## Calculated band gap, effective hole mass, mean nearest-neighbour distance and effective electron mass for sheets that contain sulfur

This table collects calculated band gap, effective hole mass, mean nearest-neighbour distance and effective electron mass for 16 sheets that contain sulfur. The calculations used r2SCAN+D3(BJ) and were carried out in VASP 6.6.1.

| crystal | form | band gap (eV) | hole mass (mₑ) | mean nearest-neighbour distance (Å) | electron mass (mₑ) |
|---|---|---|---|---|---|
| MoTeS | single layer | 1.125 | 4.53 | 2.52 | 0.64 |
| WMoTe2S2 | 3 layers | 1.141 | 2.55 | 2.50 | 0.47 |
| HfPt2S6 | 2 layers | 1.538 | 1.00 | 2.42 | 0.98 |
| SnS2 | single layer | 1.969 | 0.45 | 2.57 | 0.37 |
| Sn4TeSe4S3 | 2 layers | 0.895 | 0.43 | 2.66 | 0.32 |
| Hf2SnS6 | 2 layers | 1.365 | 0.43 | 2.52 | 0.46 |
| ZrHfSn2S8 | 2 layers | 1.605 | 0.43 | 2.54 | 0.69 |
| HfSn2SeS5 | single layer | 1.093 | 0.38 | 2.56 | 0.59 |
| TiSn2S6 | single layer | 0.936 | 0.34 | 2.50 | 0.87 |
| HfS2 | single layer | 1.661 | 0.27 | 2.54 | 0.45 |
| ZrHf2Te2S4 | single layer | 0.826 | 0.25 | 2.61 | 0.45 |
| ZrHfTiS6 | single layer | 1.071 | 0.24 | 2.47 | 0.58 |
| Hf2TiS6 | single layer | 0.904 | 0.24 | 2.48 | 0.56 |
| ZrHf3Se3S5 | 2 layers | 1.006 | 0.23 | 2.57 | 0.40 |
| Hf3Se5S | 2 layers | 0.981 | 0.21 | 2.61 | 0.39 |
| Hf2Se3S | 3 layers | 0.877 | 0.21 | 2.60 | 0.39 |

Of the crystals in the table, HfPt2S6 has the largest effective electron mass, at 0.98 mₑ, and Sn4TeSe4S3 has the smallest effective electron mass, at 0.32 mₑ. As a rule, the mean nearest-neighbour distance falls as the effective electron mass rises, although individual crystals deviate. Compare ZrHfSn2S8 and WMoTe2S2: the effective electron mass is 0.69 mₑ for ZrHfSn2S8 and 0.47 mₑ for WMoTe2S2, so ZrHfSn2S8 has the larger effective electron mass. Its mean nearest-neighbour distance is nevertheless larger, at 2.54 Å against 2.50 Å. A mean effective electron mass of 0.42 mₑ is found for the 5 crystals that contain selenium. The other crystals average 0.59 mₑ.